Calculated band gaps for crystals that contain hydrogen

The band gaps in this table come from LDA calculations in SIESTA and cover 10 crystals that contain hydrogen. The crystal structures were relaxed with r2SCAN+D3(BJ) before these calculations. I took the mean atomic mass straight from the formula, not from the calculations.

```
crystal    structure  band gap (eV)  mean atomic mass (u)
Si2H2O3          R-3            6.2                    15
ScH4NF4       I4/mcm            5.9                    14
HC              Pbca            4.3                     7
ZnH6C2        P2_1/c            4.2                    11
HgH3CSO3        C2/c            3.2                    33
H2C4SN        P2_1/c            2.8                    12
ZnCdH4O4        P2/m            1.9                    25
H5C9SClO         P-1            1.2                    12
H5SeC9ClO        P-1            1.1                    14
H2C7S6           P-1            0.9                    19
```

Between mean atomic mass and band gap there is no clear pattern in this table. Band gap ranges from 0.9 eV for H2C7S6 up to 6.2 eV for Si2H2O3.